Calculated mean nearest-neighbour distance and density for crystals with the rock-salt structure

The following 9 crystals with the rock-salt structure were calculated with PET-MAD-S 1.6+D3(BJ) in UPET, and the table reports their mean nearest-neighbour distance and density. Unlike the other columns, the mean atomic mass is obtained from the formula rather than from the calculations.

```
crystal	mean atomic mass (u)	mean nearest-neighbour distance (Å)	density (g/cm³)
LiH	4	1.9698	0.86
CaO	28	2.3881	3.42
LiCl	21	2.5348	2.16
CaS	36	2.8354	2.63
AgBr	94	2.8737	6.57
CaSe	60	2.9519	3.84
CsF	76	2.9924	4.71
KCl	37	3.1167	2.04
BaSe	108	3.3008	4.99
```

The largest mean nearest-neighbour distance in the table belongs to BaSe (3.3008 Å), and the smallest to LiH (1.9698 Å). The mean atomic masses and mean nearest-neighbour distances broadly follow each other: where the mean atomic mass is higher, the mean nearest-neighbour distance is mostly larger too.

A case that does not fit is the comparison of AgBr (mean atomic mass 94 u, mean nearest-neighbour distance 2.8737 Å) with KCl (mean atomic mass 37 u, mean nearest-neighbour distance 3.1167 Å), where the higher mean atomic mass is accompanied by a smaller mean nearest-neighbour distance. The series CaO 2.3881 Å, CaS 2.8354 Å, CaSe 2.9519 Å shows the mean nearest-neighbour distance increasing steadily as one element moves down its group.